Films with (111) faces: computed mean nearest-neighbour distance and surface energy

The calculations covered 8 films with (111) faces. They were done in LAMMPS with MEAM. The table records the mean nearest-neighbour distance and surface energy for each.

| crystal | crystal structure | film | mean nearest-neighbour distance (Å) | surface energy (J/m²) |
|---|---|---|---|---|
| Cu3Pd(111) | Cu3Au type | 8.6 Å | 2.512 | 1.3 |
| Cu3Pt(111) | Cu3Au type | 6.5 Å | 2.582 | 1.4 |
| Pd(111) | fcc | 18.2 Å | 2.743 | 1.4 |
| Ni(111) | fcc | 4.1 Å | 2.443 | 1.6 |
| Co(111) | Fd-3m | 13.2 Å | 2.391 | 1.9 |
| Zr(111) | fcc | 12.9 Å | 3.205 | 2.1 |
| Fe(111) | bcc | 12.2 Å | 2.427 | 2.6 |
| V(111) | bcc | 16.2 Å | 2.541 | 2.7 |

The mean nearest-neighbour distance was largest for Zr(111) (3.205 Å) and smallest for Co(111) (2.391 Å). In these crystals, the mean nearest-neighbour distance did not follow the surface energy in any clear way.